For 16 crystals that contain manganese, the volume per atom and net spin moment per atom were computed at the PBE+U level in VASP and are listed here. The mean atomic mass needed no calculation beyond the formula.

```
crystal              volume per atom (Å³)  mean atomic mass (u)  net moment per atom (μB)
VMn3Ni2O8 (C2/m)                     11.3                  32.9                      0.00
ScMn2F8 (I-42m)                      12.0                  27.9                      0.82
Ba2Lu2Mn4O11 (Cmmm)                  12.5                  53.7                      0.84
Mn4Co3HgO12 (Im-3)                   10.3                  39.5                      1.05
KMn3F7 (Imma)                        14.7                  30.6                      0.00
MgMn4CoO8 (F222)                     11.3                  30.8                      0.21
VMn6SbO12 (C2/m)                     10.9                  34.7                      1.30
MnCr2Ag6F18 (P-3m1)                  14.9                  42.5                      0.26
NaMn2SnF9 (C2/c)                     14.0                  32.5                      0.61
MnCoBO4 (P2_1/c)                     10.1                  27.0                      0.00
Nb2Mn2CoO8 (C2/c)                    12.0                  37.1                      0.00
Mn5Sb3O14 (P31m)                     15.1                  39.3                      0.73
BaMn4O6 (P-4m2)                      12.5                  41.2                      0.05
SrMnGaF7 (C2)                        13.6                  34.5                      0.00
MnTl4F7 (I-4m2)                      25.4                  83.8                      0.00
Na14Mn2O9 (P-3)                      14.8                  23.0                      0.40
```

We found no clear connection between the net spin moment per atom and the volume per atom of these crystals. Whether all of these crystals can actually be made was not shown by the calculations, and some exist only on paper.